For 13 point defects in crystals that contain hafnium, the table gives outward shift of the neighbours, maximum shift of a host atom and defect formation energy. The values come from PET-MAD-S 1.6 calculations that I run in UPET.

| crystal | crystal structure | defect | mean outward shift of neighbours (Å) | max. shift of a host atom (Å) | defect formation energy (eV) |
|---|---|---|---|---|---|
| Hf2TiCN2 | P3m1 | Ti vacancy, cell of 23 atoms | 0.08 | 0.11 | 5.13 |
| HfTiN2 | P4/mmm | Hf-on-Ti antisite, cell of 32 atoms | 0.02 | 0.06 | 0.02 |
| HfTiSi4 | Amm2 | Ti-on-Hf antisite, cell of 30 atoms | −0.04 | 0.07 | 0.13 |
| Zr3HfN4 | Imm2 | Zr vacancy (site 1 of 2), cell of 31 atoms | 0.10 | 0.10 | 4.47 |
| ZrHfC2 | P4/mmm | Zr-on-Hf antisite, cell of 32 atoms | 0.01 | 0.01 | 0.14 |
| ZrHf2Ta3N6 | P3m1 | Hf vacancy (site 2 of 2), cell of 47 atoms | 0.06 | 0.06 | 1.95 |
| Hf8N5 | P-4m2 | N vacancy (site 4 of 4), cell of 25 atoms | 0.03 | 0.03 | 3.76 |
| Hf4TiC5 | R-3m | C vacancy (site 2 of 3), cell of 39 atoms | 0.08 | 0.09 | 1.47 |
| Hf4CN3 | Cmmm | Hf vacancy (next to 1 C and 5 N), cell of 31 atoms | 0.10 | 0.11 | 2.62 |
| HfTa4C5 | R-3m | Hf vacancy, cell of 39 atoms | 0.03 | 0.11 | 6.20 |
| Zr3HfCN3 | Pmmm | Hf-on-Zr antisite (site 1 of 2), cell of 32 atoms | −0.03 | 0.03 | −0.01 |
| Zr2HfS6 | – | Zr vacancy, sheet, cell of 26 atoms | −0.28 | 1.88 | 7.94 |
| HfTiS4 | Pc | Ti-on-Hf antisite, cell of 24 atoms | −0.06 | 0.08 | 1.17 |

The Hf-on-Zr antisite in Zr3HfCN3 has the lowest defect formation energy, −0.01 eV, and the Zr vacancy in Zr2HfS6 the highest, 7.94 eV. Crystals with a larger maximum shift of a host atom mostly have a higher defect formation energy as well, though not without exception. The Ti-on-Hf antisite in HfTiS4 and the N vacancy in Hf8N5 go against this: the Ti-on-Hf antisite in HfTiS4 has the larger maximum shift of a host atom (0.08 Å against 0.03 Å), yet its defect formation energy is lower, 1.17 eV against 3.76 eV.

Each defect is neutral, and its energy is for atoms exchanged with the pure elements.